## Table of shear modulus, bulk modulus and lattice parameter c for crystals of space group P31m

Below are EAM values of shear modulus, bulk modulus and lattice parameter c for 6 crystals of space group P31m, all calculated with LAMMPS 22 Jul 2025.

| crystal | shear modulus (GPa) | bulk modulus (GPa) | c (Å) |
|---|---|---|---|
| Fe3Co3Ni2Pd | 48.7 | 151 | 6.241 |
| FeCo3Ni3Pd2 | 54.8 | 158 | 6.286 |
| Fe2Co3Ni3Pd | 55.2 | 157 | 6.227 |
| FeCoNiPd | 45.6 | 152 | 8.454 |
| FeCo3Ni3Pd5 | 48.0 | 159 | 8.556 |
| Fe3Co3NiPd2 | 47.7 | 154 | 6.311 |

- The lattice parameter c is largest for FeCo3Ni3Pd5, at 8.556 Å, and smallest for Fe2Co3Ni3Pd, at 6.227 Å.
- The shear modulus is usually lower where the lattice parameter c is larger.
- FeCo3Ni3Pd2 runs against this trend: its lattice parameter c is larger than that of Fe3Co3Ni2Pd (6.286 Å against 6.241 Å), yet its shear modulus is higher (54.8 GPa against 48.7 GPa).